The table lists the density and net spin moment per atom of 6 crystals of space group P3m1, calculated with PBE in SIESTA. The mean atomic mass is given by the composition alone and requires no calculation of the crystal.

```
crystal   density (g/cm³)  net moment per atom (μB)  mean atomic mass (u)
Ni2AgIr3           15.858                       0.3                 133.7
AlCoNi              6.718                       0.5                  48.2
Cd5CoO6             6.108                       0.3                  59.7
LaTiO3              5.755                       0.2                  47.0
ZnCuO2              5.545                       0.0                  40.2
VSi5C6              3.356                       0.1                  22.0
```

Crystals with a higher mean atomic mass generally have a higher density as well. Cd5CoO6 has a higher mean atomic mass than AlCoNi (59.7 u against 48.2 u), yet its density is lower, at 6.108 g/cm³ against 6.718 g/cm³. Cd5CoO6 is less dense than AlCoNi despite its heavier atoms. Each atom occupies more space, 16.2 Å³ compared with 11.9 Å³, and this accounts for the difference.